We use Quantum ESPRESSO with AM05 to calculate the band gaps of 8 crystals of space group Fm-3m that contain oxygen. The table shows the results. We first relax all structures with PBE and then carry out the calculations on them. Unlike the other columns, the mean atomic mass is not a calculated result but follows from the formula.

| crystal | band gap (eV) | mean atomic mass (u) |
|---|---|---|
| Ba2ZrSnO6 | 3.7 | 58.06 |
| Ba2ZrHfO6 | 3.3 | 64.04 |
| NaLaZr2O6 | 2.8 | 44.03 |
| Sr2HfTiO6 | 2.5 | 49.76 |
| Ba2ZrTiO6 | 2.3 | 50.97 |
| K2TaNbO6 | 1.8 | 44.80 |
| NaZr2BiO6 | 0.8 | 51.04 |
| Ba2ZrNbO6 | 0.0 | 55.48 |

The largest band gap we find is that of Ba2ZrSnO6, 3.7 eV, and the smallest band gap is that of Ba2ZrNbO6, 0.0 eV. Sorting the crystals by mean atomic mass does not bring the band gap into any clear order. With a mean atomic mass of 50.97 u for Ba2ZrTiO6 and 51.04 u for NaZr2BiO6, the two crystals are almost equal in this respect, yet the band gap is 2.3 eV for Ba2ZrTiO6 and 0.8 eV for NaZr2BiO6.